Each of the 12 films with (010) faces that contain tellurium in the table was calculated with PBE in Quantum ESPRESSO 7.5, and the columns give the resulting mean nearest-neighbour distance, ionisation energy, electron affinity and band gap.

```
crystal          crystal structure    film  mean nearest-neighbour distance (Å)  ionisation energy (eV)  electron affinity (eV)  band gap (eV)
RbKLa2Te4(010)                C2/m   7.1 Å                                3.243                    4.10                     2.8           1.28
Pb3TeSe2(010)                 C2/m  20.2 Å                                3.027                    4.66                     4.2           0.41
Sn3Te2(010)                 P2_1/m   6.0 Å                                2.937                    4.28                     4.1           0.20
ZnHg2Te3(010)                 Imm2  20.6 Å                                2.741                    4.97                     4.7           0.28
Sc2GeTe3Se(010)               Imm2   5.9 Å                                2.718                    4.74                     4.2           0.53
ZnCdHgTe3(010)                  Cm   9.2 Å                                2.708                    5.16                     4.0           1.11
Na2Au2TeSe(010)               Amm2   9.3 Å                                2.680                    5.18                     3.2           1.98
Ge2TeS(010)                     Cm  10.1 Å                                2.528                    4.91                     4.1           0.80
CuTe2Br(010)                P2_1/c   9.6 Å                                2.506                    5.42                     5.2           0.23
Zn3Te2S(010)                    Cm   6.3 Å                                2.444                    5.26                     3.7           1.60
Zn3TeSeS(010)                   Cm   6.1 Å                                2.390                    5.62                     3.6           1.99
TeO2(010)               P2_12_12_1   7.7 Å                                1.890                    5.91                     2.9           3.02
```

As a tendency, electron affinity and band gap move in opposite directions across these crystals. The tendency does not hold for Zn3TeSeS(010) and RbKLa2Te4(010). With 3.6 eV against 2.8 eV, Zn3TeSeS(010) leads in electron affinity, while its band gap of 1.99 eV is larger than the 1.28 eV of RbKLa2Te4(010). Pb3TeSe2(010) and Sn3Te2(010) also break the tendency: Pb3TeSe2(010) has the larger electron affinity, 4.2 eV compared with 4.1 eV, while its band gap of 0.41 eV is larger than the 0.20 eV of Sn3Te2(010). The electron affinity ranges from 2.8 eV for RbKLa2Te4(010) to 5.2 eV for CuTe2Br(010).